## Crystals with the spinel structure: density, lattice parameter a and maximum atomic spin moment from calculations

What you see in the table are the density, lattice parameter a and maximum atomic spin moment of 17 crystals with the spinel structure, calculated with PBEsol using Quantum ESPRESSO. We didn't compute the mean atomic mass. It is set by the formula of each crystal.

```
crystal   density (g/cm³)    a (Å)  mean atomic mass (u)  max. spin moment of an atom (μB)
CoRh2O4             7.268   8.4385                  47.0                               2.2
AlRu2O4             6.728   8.3337                  41.9                               0.4
CrIn2O4             6.331   8.9847                  49.4                               2.9
Fe2GeN4             6.245   7.9960                  34.3                               1.6
ZnNi2O4             6.038   8.1579                  35.3                               0.7
Mn2ZnSe4            5.707  10.4560                  70.2                               3.5
Cr2HgS4             5.473  10.1660                  61.8                               2.7
ZnCr2O4             5.412   8.3050                  33.3                               2.4
Co2SiO4             5.323   8.0620                  30.0                               2.5
AlNi2O4             5.289   8.0585                  29.8                               1.2
AlFe2O4             4.799   8.2475                  29.0                               3.7
Sc2MnSe4            4.643  10.9649                  65.8                               4.1
LiCu2F4             4.438   8.5665                  30.0                               0.4
V2CuS4              4.282   9.6945                  42.0                               1.2
ZnCr2S4             4.100   9.8794                  42.5                               2.6
Ti2FeS4             3.876   9.8617                  40.0                               2.4
MnCr2S4             3.855   9.9655                  41.0                               3.9
```

In general, a higher mean atomic mass comes with a larger lattice parameter a in this table, with some exceptions. One pair that breaks the pattern is CoRh2O4 and Ti2FeS4. The mean atomic mass of CoRh2O4 is 47.0 u and that of Ti2FeS4 is 40.0 u, yet the lattice parameter a of CoRh2O4, 8.4385 Å, is smaller than the 9.8617 Å of Ti2FeS4. The same thing happens with CrIn2O4 and MnCr2S4. CrIn2O4 has a higher mean atomic mass than MnCr2S4 (49.4 u versus 41.0 u), and still its lattice parameter a is smaller, 8.9847 Å compared with 9.9655 Å. Averaged over the 3 crystals that contain manganese, the lattice parameter a is 10.4621 Å. Over the remaining crystals it is 8.7680 Å.